Computed mean nearest-neighbour distance and minimum direct gap for a set of crystals of two elements

We calculated the mean nearest-neighbour distance and minimum direct gap of 13 crystals of two elements with AM05 in Quantum ESPRESSO. The results are collected in the table below. The mean atomic mass follows from the chemical formula alone, so it is not a calculated result.

```
crystal    structure  mean atomic mass (u)  mean nearest-neighbour distance (Å)  minimum direct gap (eV)
SrF2        fluorite                    42                                 2.51                    7.052
Si3N4          I-43d                    20                                 1.75                    4.115
SiC         wurtzite                    20                                 1.89                    3.831
ZrO2        fluorite                    41                                 2.19                    3.795
ZnF2          rutile                    34                                 2.04                    3.610
Ta2O5           Cmmm                    63                                 1.94                    2.758
AlSb     zinc blende                    74                                 2.67                    1.462
ZnTe        wurtzite                    96                                 2.64                    1.292
SnC         wurtzite                    65                                 2.18                    1.000
YN          P6_3/mmc                    51                                 2.31                    0.883
CdSe        wurtzite                    96                                 2.64                    0.568
RuSi           P2_13                    65                                 2.38                    0.318
PbS        rock salt                   120                                 2.96                    0.304
```

- Among these crystals, the mean nearest-neighbour distance ranges from 1.75 Å for Si3N4 to 2.96 Å for PbS.
- As a rule of thumb for this table, the higher the mean atomic mass, the larger the mean nearest-neighbour distance. Not every pair of crystals follows it.
- SnC and SrF2 do not follow this tendency. SnC has the higher mean atomic mass (65 u against 42 u), but its mean nearest-neighbour distance is smaller (2.18 Å against 2.51 Å).